# Table of mean nearest-neighbour distance, density and minimum direct gap for crystals that contain nitrogen

For 14 crystals that contain nitrogen, I computed the mean nearest-neighbour distance, density and minimum direct gap with the unnamed code at the r2SCAN+SOC level, and the results are collected in the following table. The mean atomic mass in the table is not a result of the calculations but follows from the chemical formula.

| crystal | structure | mean nearest-neighbour distance (Å) | density (g/cm³) | mean atomic mass (u) | minimum direct gap (eV) |
|---|---|---|---|---|---|
| Ba3ZnN2O | P4/mmm | 2.283 | 5.60 | 74.5 | 0.588 |
| MgWN2 | P6_3/mmc | 2.129 | 10.13 | 59.0 | 1.684 |
| ZnSnN2 | Pna2_1 | 2.049 | 6.54 | 53.0 | 0.532 |
| YN | P6_3/mmc | 2.320 | 4.98 | 51.5 | 1.368 |
| Ga5In3N8 | P3m1 | 1.975 | 6.47 | 50.3 | 0.741 |
| Al2In2P3N | Pmm2 | 2.210 | 4.06 | 48.8 | 0.569 |
| GaN | wurtzite | 1.946 | 6.11 | 41.9 | 2.349 |
| ScGa3N4 | P-43m | 1.978 | 5.31 | 38.8 | 2.915 |
| YSc2N3 | P2_1/m | 2.260 | 4.90 | 36.8 | 0.403 |
| Ga3AlN4 | P3m1 | 1.923 | 5.45 | 36.5 | 2.799 |
| Al3Ga2InN6 | P3m1 | 1.920 | 5.03 | 34.9 | 1.757 |
| Al3Ga5N8 | P3m1 | 1.914 | 5.10 | 33.9 | 2.964 |
| Si3N4 | P6_3/m | 1.732 | 3.20 | 20.0 | 5.204 |
| ScB3N4 | P-43m | 1.693 | 3.55 | 16.7 | 3.975 |

A larger minimum direct gap usually goes with a smaller mean nearest-neighbour distance in this table. The tendency does not hold for YN and ZnSnN2. The minimum direct gap is 1.368 eV for YN and 0.532 eV for ZnSnN2, so it is larger for YN, whereas the mean nearest-neighbour distance of YN (2.320 Å) is larger than that of ZnSnN2 (2.049 Å). The minimum direct gap is largest for Si3N4 and smallest for YSc2N3, with values of 5.204 eV and 0.403 eV.